Crystals that contain silver: Fermi velocity and density of states near the Fermi level

Calculations with PBE in FLEUR MaX-R8.1 gave the Fermi velocity and density of states near the Fermi level listed here for 19 crystals that contain silver. All calculations use crystal structures relaxed previously with PBEsol. The column of mean atomic mass is derived from the formula alone and involves no calculation.

\begin{tabular}{lrrrr}
\hline
crystal & structure & mean Fermi velocity (×10⁵ m/s) & DOS within 0.2 eV of the Fermi level (states/eV per atom) & mean atomic mass (u) \\
\hline
AgIr3 & P4/mmm & 5.2 & 0.749 & 171 \\
Ag2AuSn & Heusler & 11.1 & 0.277 & 133 \\
AgSn2 & I4/mmm & 9.8 & 0.391 & 115 \\
In3Ag & P-3m1 & 10.4 & 0.443 & 113 \\
Cu2AgAu & P3m1 & 10.8 & 0.297 & 108 \\
AgRh & Cmmm & 3.5 & 1.321 & 105 \\
Ca2AgPb & Amm2 & 4.4 & 0.461 & 99 \\
MgAg3 & I4/mmm & 12.9 & 0.284 & 87 \\
YAgTeO & P3m1 & 3.0 & 0.286 & 85 \\
CoCuAg2 & Heusler & 2.5 & 1.321 & 85 \\
LiCdAg2 & P4/mmm & 10.3 & 0.306 & 84 \\
SrZn2Ag & P4/mmm & 5.2 & 0.530 & 82 \\
TiGa2Ag & I-4m2 & 4.2 & 0.689 & 74 \\
Co2NiAg & R3m & 3.2 & 0.921 & 71 \\
Li2InAg & F-43m & 10.4 & 0.317 & 59 \\
Al2CuAg & P-6m2 & 8.3 & 0.312 & 56 \\
Al2CoAg & P4/mmm & 6.9 & 0.318 & 55 \\
TiAl2Ag & I-4m2 & 3.8 & 0.761 & 52 \\
Li2AlAg & F-43m & 10.0 & 0.321 & 37 \\
\hline
\end{tabular}

Across the table, the Fermi velocity tends to be lower in crystals whose density of states near the Fermi level is higher. The tendency does not hold for In3Ag and YAgTeO. Although the density of states near the Fermi level of In3Ag, 0.443 states/eV per atom, is higher than that of YAgTeO, 0.286 states/eV per atom, its Fermi velocity of 10.4 ×10⁵ m/s is higher than the 3.0 ×10⁵ m/s of YAgTeO. Although their densities of states near the Fermi level are close (0.284 states/eV per atom for MgAg3, 0.286 states/eV per atom for YAgTeO), the Fermi velocity of MgAg3 is 12.9 ×10⁵ m/s and that of YAgTeO is 3.0 ×10⁵ m/s.